Density of states near the Fermi level and volume per atom of crystals that contain copper

Here we collect the density of states near the Fermi level and volume per atom of 16 crystals that contain copper. Every value was calculated with vdW-DF3-opt1, using Quantum ESPRESSO.

```
crystal	DOS within 0.2 eV of the Fermi level (states/eV per atom)	volume per atom (Å³)
Al2Ni3Cu (P4/mmm)	0.50	11.42
AlCu7 (Fm-3m)	0.26	11.66
ZrCuN2 (P3m1)	0.94	11.79
InCu5 (P-62m)	0.30	12.85
SrCu2O3 (Cmmm)	0.31	13.01
Al2CuRh3 (P4/mmm)	0.51	13.04
Al2CuRu3 (P4/mmm)	1.12	13.05
CuW (Pmma)	0.60	13.65
Al2CuPt3 (P4/mmm)	0.29	13.99
CuPd2Sn (P4/mmm)	0.40	15.27
Al7Cu (Fm-3m)	0.31	15.47
ZrCuGe2 (P4/nmm)	0.42	16.18
ZnCu3S4 (P-43m)	0.65	17.53
Cu3SbS4 (I-42m)	0.30	19.19
Cu3SbSe4 (I-42m)	0.35	22.38
Cu3SbTe4 (I-42m)	0.40	27.69
```

No crystal here goes above the volume per atom of Cu3SbTe4, which is 27.69 Å³, or below that of Al2Ni3Cu, which is 11.42 Å³. Sorting by density of states near the Fermi level leaves the volume per atom scattered without a clear pattern. If we split the table, the 3 crystals that contain antimony come to a mean volume per atom of 23.09 Å³, against 13.76 Å³ for all others.